## Calculated mean nearest-neighbour distance, minimum optical phonon frequency, density and maximum atomic spin moment of elemental crystals

The table lists the mean nearest-neighbour distance, minimum optical phonon frequency, density and maximum atomic spin moment of 6 elemental crystals. All values were calculated with PBEsol in VASP.

| crystal | structure | mean nearest-neighbour distance (Å) | min. optical phonon at Γ (cm⁻¹) | density (g/cm³) | max. spin moment of an atom (μB) |
|---|---|---|---|---|---|
| Ni | P6_3/mmc | 2.445 | 105 | 9.4 | 0.623 |
| Co | hcp | 2.435 | 162 | 9.5 | 1.580 |
| Co | P6_3/mmc | 2.440 | 116 | 9.5 | 1.593 |
| Co | Fd-3m | 2.394 | 39 | 8.9 | 1.763 |
| Sm | hcp | 3.639 | 43 | 7.2 | 5.701 |
| Gd | hcp | 3.515 | 58 | 8.3 | 7.010 |

In most cases, the crystal with the higher minimum optical phonon frequency also has the higher density. Sm and Co (Fd-3m) go against this tendency. The minimum optical phonon frequency of Sm is higher, at 43 cm⁻¹ against 39 cm⁻¹. Yet its density is lower, at 7.2 g/cm³ against 8.9 g/cm³.